Using the unnamed code and PBEsol, the volume per atom, maximum zone-centre phonon frequency without LO shift, product of resistivity and mean free path and basal-plane Drude plasma energy were calculated for 6 crystals of space group R3m, as listed in the table below.

| crystal | volume per atom (Å³) | max. phonon at Γ, no LO shift (cm⁻¹) | resistivity × mean free path (×10⁻¹⁶ Ω m²) | basal-plane Drude plasma energy (eV) |
|---|---|---|---|---|
| WMoSi | 14.8 | 364.6 | 6.4 | 5.9 |
| TaWC | 12.9 | 694.0 | 9.2 | 5.7 |
| NbAlC | 12.5 | 638.0 | 19.4 | 4.0 |
| NbVCS | 12.4 | 676.0 | 12.2 | 4.6 |
| Ti3CN | 11.3 | 644.6 | 14.0 | 3.1 |
| NbVBC | 10.3 | 702.9 | 10.9 | 4.2 |

The largest volume per atom belongs to WMoSi, and the smallest to NbVBC. As a rule, the volume per atom and the basal-plane Drude plasma energy go up together here, though not in every case.

NbAlC does not fit this tendency. Its volume per atom is larger than that of NbVCS (12.5 Å³ against 12.4 Å³), yet its basal-plane Drude plasma energy is lower (4.0 eV against 4.6 eV). For the 3 crystals that contain niobium, the mean volume per atom is 11.7 Å³, while the other crystals average 13.0 Å³.